A table of ionisation energy and electron affinity for films with (100) faces

Calculations with rSCAN in VASP 6.6.1 provide the ionisation energy and electron affinity of the 10 films with (100) faces gathered in the table below. All structures had first been relaxed with PBEsol, and the present calculations were carried out on these relaxed structures.

```
crystal	crystal structure	film	ionisation energy (eV)	electron affinity (eV)
SnO2(100)	P4_2/mnm	11.9 Å	8.522	6.59
CaHgF4(100)	Cmmm	10.9 Å	8.268	5.98
TiO2(100)	P4_2/mnm	6.9 Å	8.263	5.78
GeO2(100)	P4_12_12	9.9 Å	8.807	5.16
Ga3Sb2As(100)	I-4m2	6.3 Å	4.834	4.73
Al2AsP(100)	Pmn2_1	7.9 Å	5.904	4.36
Al3SbAs2(100)	Imm2	8.3 Å	5.504	4.23
GaInP2(100)	Pmn2_1	8.0 Å	5.598	4.01
ZrSe2(100)	Pca2_1	13.3 Å	4.277	3.24
RbC2N3(100)	Pbcm	8.6 Å	6.547	1.57
```

- The ionisation energies range from 4.277 eV for ZrSe2(100) up to 8.807 eV for GeO2(100).
- Comparing the ionisation energy with the electron affinity, one finds that the two mostly rise together, a higher ionisation energy going with a larger electron affinity in most of the table.
- A departure from this tendency is seen for RbC2N3(100) and Ga3Sb2As(100). Of the two, RbC2N3(100) has the higher ionisation energy, 6.547 eV compared with 4.834 eV, whereas its electron affinity, 1.57 eV, is smaller than the 4.73 eV of Ga3Sb2As(100).
- The tendency is broken as well by GeO2(100) and CaHgF4(100). Of the two, GeO2(100) has the higher ionisation energy (8.807 eV against 8.268 eV), whereas its electron affinity is smaller: 5.16 eV for GeO2(100) and 5.98 eV for CaHgF4(100).